## Calculated density, mean nearest-neighbour distance and minimum direct gap for crystals of space group Cm

Below, the density, mean nearest-neighbour distance and minimum direct gap of 13 crystals of space group Cm are shown. These values were obtained from PBE calculations in CP2K. The column of mean atomic mass comes from the formula, not from the calculations.

```
crystal      density (g/cm³)  mean atomic mass (u)  mean nearest-neighbour distance (Å)  minimum direct gap (eV)
Hg2Pb2Te3Se              7.2                 159.7                               2.8590                      0.6
Si4Ge5Sn                 4.2                  59.4                               2.4394                      0.5
Si3Ge5                   4.1                  55.9                               2.4175                      0.2
VGaSb4S10                3.7                  58.0                               2.3830                      0.7
Al5AsP3N                 2.8                  31.7                               2.2128                      0.4
Y5GaN6                   5.0                  49.9                               2.2041                      1.0
AlBi3O6                  8.2                  75.0                               2.1044                      1.6
Zr4SN4O                  4.5                  46.9                               2.0973                      2.0
La2TaAsO8                6.9                  55.1                               1.9892                      2.4
LuAlGaInO6               6.7                  48.2                               1.9492                      2.0
Ti4SN4O                  2.9                  29.6                               1.9220                      2.0
Sc2HfGeO7                5.0                  41.2                               1.8857                      4.5
Si2Ge3C5                 4.7                  33.4                               1.8339                      1.2
```

Of all entries, the mean nearest-neighbour distance of Hg2Pb2Te3Se is largest (2.8590 Å). That of Si2Ge3C5 is smallest (1.8339 Å). A tendency is seen between minimum direct gap and mean nearest-neighbour distance. Where the minimum direct gap is larger, the mean nearest-neighbour distance is mostly smaller. La2TaAsO8 is an exception. Its minimum direct gap is larger than that of Si2Ge3C5 (2.4 eV against 1.2 eV). Yet its mean nearest-neighbour distance, 1.9892 Å, is larger than that of Si2Ge3C5, 1.8339 Å. Calculations of this kind do not show whether all of these crystals can be made. Some of them exist only on paper.